### Mean nearest-neighbour distance and minimum optical phonon frequency across crystals that contain tin

This table lists 8 crystals that contain tin. For each one it gives the mean nearest-neighbour distance and minimum optical phonon frequency. All values were calculated with vdW-DF-C09 in SIESTA 5.4.2.

| crystal | mean nearest-neighbour distance (Å) | min. optical phonon at Γ (cm⁻¹) |
|---|---|---|
| SiSn (Pmma) | 2.532 | -90 |
| Ba2TiSnO6 (Fm-3m) | 2.164 | 128 |
| Ba2SnO4 (I4/mmm) | 2.240 | 94 |
| Mg2Sn (antifluorite) | 2.929 | 193 |
| SrInSn (P6_3/mmc) | 3.069 | 36 |
| ReSnS4 (P-6m2) | 2.505 | 39 |
| Li2Sn (antifluorite) | 2.836 | 298 |
| Si3Sn (P3m1) | 2.435 | 61 |

In this set of crystals, the mean nearest-neighbour distance and the minimum optical phonon frequency don't show a clear connection. The mean nearest-neighbour distance runs from 2.164 Å for Ba2TiSnO6 up to 3.069 Å for SrInSn. The table lists phonon frequencies. A negative number in it is really an imaginary frequency. And an imaginary frequency means the structure isn't stable in this form.